The width of the top valence band and band gap given here for 8 crystals that contain bromine were calculated, with PBEsol as the method and the unnamed code as the code.

| crystal | structure | top valence band width (eV) | band gap (eV) |
|---|---|---|---|
| RbBr | rock salt | 0.37 | 4.2 |
| SnBr2 | fluorite | 1.51 | 2.0 |
| CsBr | zinc blende | 0.24 | 4.1 |
| K2PtBr4 | P4/mmm | 0.34 | 1.4 |
| RbBr | zinc blende | 0.11 | 4.2 |
| CsBr | CsCl type | 1.29 | 4.5 |
| LaBr3 | P6_3/m | 0.61 | 3.1 |
| Rb2LiTlBr6 | Fm-3m | 0.35 | 0.6 |

The width of the top valence band ranges from 0.11 eV for RbBr (zinc blende) to 1.51 eV for SnBr2. We see no clear connection between the band gap and the width of the top valence band among these crystals. For the 3 entries that contain rubidium, the width of the top valence band averages 0.28 eV. The remaining entries average 0.80 eV.